Computed band gaps for crystals that contain magnesium

The following table gives band gaps for 16 crystals that contain magnesium. The values were obtained with PBEsol, as implemented in SIESTA. The crystal structures were relaxed beforehand with HSE06. Mean atomic masses are obtained from the chemical formula, not from the calculations.

```
crystal                band gap (eV)  mean atomic mass (u)
Mg2CdHg2Te5 (C222_1)            0.72                 120.0
Mg2CdHg2Te5 (C222)              0.72                 120.0
CaMgPb2P4 (P222_1)              0.56                  75.3
MgZn3Se4 (Cm)                   1.60                  67.0
Mg2CdHg2Te5 (Imm2)              0.73                 120.0
MgZn3C4N8 (C2)                  3.77                  23.8
MgZn2CdS4 (I-42m)               2.10                  49.5
Mg3BN3 (P4/mmm)                 0.33                  18.0
MgP4 (P2_1/c)                   0.44                  29.6
MgSiO3 (Cmcm)                   5.01                  20.1
MgZn3Se4 (Pm)                   1.60                  67.0
MgAs3P (Pc)                     0.15                  56.0
MgZnC2N4 (I2_12_12_1)           3.85                  21.2
Mg6Se5S (C2/m)                  1.92                  47.7
Mg2CdHg2Te5 (I-4m2)             0.70                 120.0
Mg2AsP7 (P1)                    0.36                  34.0
```

Among these crystals, the band gap is largest for MgSiO3, at 5.01 eV, and smallest for MgAs3P, at 0.15 eV. In this table, the band gap and the mean atomic mass show no clear relation. Averaged over the 4 crystals that contain phosphorus, the band gap is 0.38 eV, compared with 1.92 eV for the rest.